**Shear modulus and elastic constant C11 of crystals that contain nitrogen**

The table below lists 17 crystals that contain nitrogen with their shear modulus and elastic constant C11. All values were calculated with PBE+D3(BJ) in CP2K 2026.2.

```
crystal            shear modulus (GPa)  C11 (GPa)
B4PN3 (P-43m)                      272      578.7
Al2PN (P-4m2)                       64      206.1
ZnSiN2 (P3m1)                       92      307.6
GaIn2N3 (I-4m2)                     62      242.6
In3As2N (I-4m2)                     27      113.7
GaN (zinc blende)                  101      258.2
Al3As2N (I-4m2)                     48      178.9
AlN (zinc blende)                  123      286.2
Sr3BiN (Pm-3m)                      39       97.8
In2PN (P-4m2)                       34      148.1
ZnGeN2 (R3m)                        76      267.6
Ga4SbPN2 (I-42m)                    35      140.2
InN (wurtzite)                      52      202.7
Sn3N4 (P6_3/m)                      29      133.7
Al2GaN3 (I-4m2)                    115      379.6
AlN (wurtzite)                     124      382.1
B2PN (P-4m2)                       221      518.1
```

Of all crystals here, In3As2N comes out with the lowest shear modulus, 27 GPa. At the other end is B4PN3, with 272 GPa. Crystals with a higher elastic constant C11 mostly have a higher shear modulus as well. An exception: In2PN has an elastic constant C11 of 148.1 GPa and Sr3BiN one of 97.8 GPa, so the elastic constant C11 of In2PN is higher. Even so, the shear modulus of In2PN (34 GPa) is lower than that of Sr3BiN (39 GPa).